## Computed minimum direct gap, ionisation energy and surface energy for films with (100) faces

Here are 16 films with (100) faces, each with its minimum direct gap, ionisation energy and surface energy as calculated with PBEsol in Quantum ESPRESSO 7.5.

```
crystal,crystal structure,film,minimum direct gap (eV),ionisation energy (eV),surface energy (J/m²)
HfTiO4(100),P2_1,4.9 Å,2.798,7.383,1.3
ZrTiO4(100),Pmn2_1,7.8 Å,3.871,7.373,0.5
GaNO4(100),I-4,6.8 Å,2.481,7.138,-0.4
GaInO3(100),C2/m,6.3 Å,2.011,6.826,0.5
YNbO4(100),P2_1,5.1 Å,2.884,6.785,1.0
GeSnO4(100),Pmn2_1,7.7 Å,0.502,6.666,1.9
Pb3O4(100),Pbam,17.0 Å,1.410,6.029,0.3
AlGa2N3(100),Cmc2_1,9.5 Å,2.290,6.010,1.9
ZnCdO2(100),Pmn2_1,6.8 Å,0.914,5.899,0.8
Nb2O5(100),C2/m,19.3 Å,1.802,5.799,0.7
CuAgS(100),Cmcm,3.9 Å,2.464,5.386,0.4
Ga3As2P(100),Pmn2_1,4.0 Å,1.782,5.346,0.6
Al2In3As5(100),Imm2,6.3 Å,0.632,5.164,0.7
BaHfTe3(100),Pnma,16.1 Å,0.717,5.155,0.4
In3As2P(100),Imm2,6.4 Å,0.867,5.007,0.6
AlGaInSb3(100),Imm2,8.9 Å,0.603,4.620,0.5
```

The range of ionisation energy runs from 4.620 eV for AlGaInSb3(100) up to 7.383 eV for HfTiO4(100). Crystals with a higher ionisation energy tend to have a larger minimum direct gap as well. GeSnO4(100) and Ga3As2P(100) go against this. GeSnO4(100) has the higher ionisation energy (6.666 eV against 5.346 eV), yet its minimum direct gap is smaller (0.502 eV against 1.782 eV). The 9 crystals that contain oxygen have a mean ionisation energy of 6.655 eV, the rest one of 5.241 eV.